The table below lists the maximum shift of a host atom and maximum atomic spin moment of 9 iron vacancies, all calculated with PBEsol in the unnamed plane-wave code.

\begin{tabular}{lrrrr}
\hline
crystal & crystal structure & defect & max. shift of a host atom (Å) & max. spin moment of an atom (μB) \\
\hline
MnFe3 & P4/mmm & Fe vacancy (next to 4 Fe and 4 Mn), cell of 31 atoms & 0.06 & 2.40 \\
ZrHfFe4 & P-6m2 & Fe vacancy (site 3 of 3), cell of 35 atoms & 0.05 & 1.96 \\
FeS2 & Pnnm & Fe vacancy, cell of 47 atoms & 0.07 & 0.36 \\
GaFe3Co4 & P4/mmm & Fe vacancy (site 3 of 3), cell of 31 atoms & 0.04 & 2.75 \\
Fe6PdPt & P4/mmm & Fe vacancy (site 2 of 2), cell of 31 atoms & 0.10 & 2.73 \\
Fe12PdPt3 & I4/mmm & Fe vacancy (next to 8 Fe and 4 Pt), cell of 31 atoms & 0.10 & 2.75 \\
FeCo & P2\_1/m & Fe vacancy, cell of 31 atoms & 0.11 & 2.64 \\
Fe2Ni & Immm & Fe vacancy, cell of 26 atoms & 0.12 & 2.67 \\
FeNi & P4/mmm & Fe vacancy, cell of 31 atoms & 0.06 & 2.70 \\
\hline
\end{tabular}

The maximum shift of a host atom ranges from 0.04 Å for the Fe vacancy in GaFe3Co4 up to 0.12 Å for the Fe vacancy in Fe2Ni. Knowing the maximum shift of a host atom of a crystal in this table does not say much about its maximum atomic spin moment.